## Calculated Debye temperature, mean nearest-neighbour distance and elastic constant C44 for crystals that contain zirconium

For 12 crystals that contain zirconium, the Debye temperature, mean nearest-neighbour distance and elastic constant C44 were calculated with SevenNet-l3i5 in SevenNet 0.13.0. The results are listed in the table below.

| crystal | structure | elastic Debye temperature (K) | mean nearest-neighbour distance (Å) | C44 (GPa) |
|---|---|---|---|---|
| Zr2HfN3 | P-3m1 | 530 | 2.26 | 145.8 |
| ZrC | rock salt | 670 | 2.36 | 134.8 |
| ZrIr3 | Cu3Au type | 323 | 2.82 | 121.3 |
| BaZrAl2O6 | P4/mmm | 638 | 2.02 | 120.0 |
| Ba3Zr2HfO9 | P-3m1 | 494 | 2.29 | 99.1 |
| ZrSi2SnO8 | I-4m2 | 624 | 1.73 | 80.8 |
| Zr2Hf2CN2 | R3m | 413 | 2.28 | 70.4 |
| Zr3Hf3AlPb | R-3 | 184 | 2.85 | 39.0 |
| ZrHf2SnS8 | R3m | 252 | 2.62 | 26.4 |
| CaZrPd2Sn2 | R3m | 214 | 2.73 | 21.8 |
| La3ZrO | Pm-3m | 184 | 2.75 | 14.5 |
| MgZrInC | P-6m2 | 285 | 2.51 | 13.9 |

The mean nearest-neighbour distance ranges from 1.73 Å for ZrSi2SnO8 to 2.85 Å for Zr3Hf3AlPb. With some exceptions, the crystals with larger mean nearest-neighbour distances are those with lower Debye temperatures.

The tendency does not hold for ZrC and Zr2HfN3. The mean nearest-neighbour distance of ZrC, 2.36 Å, is larger than that of Zr2HfN3, 2.26 Å, but its Debye temperature, 670 K, is higher than the 530 K of Zr2HfN3. In the same way, the Debye temperature of ZrIr3 (323 K) is higher than that of ZrHf2SnS8 (252 K), even though ZrIr3 has the larger mean nearest-neighbour distance of the two (2.82 Å and 2.62 Å respectively). These calculations say nothing about whether each crystal can be made. Some of the crystals exist only on paper.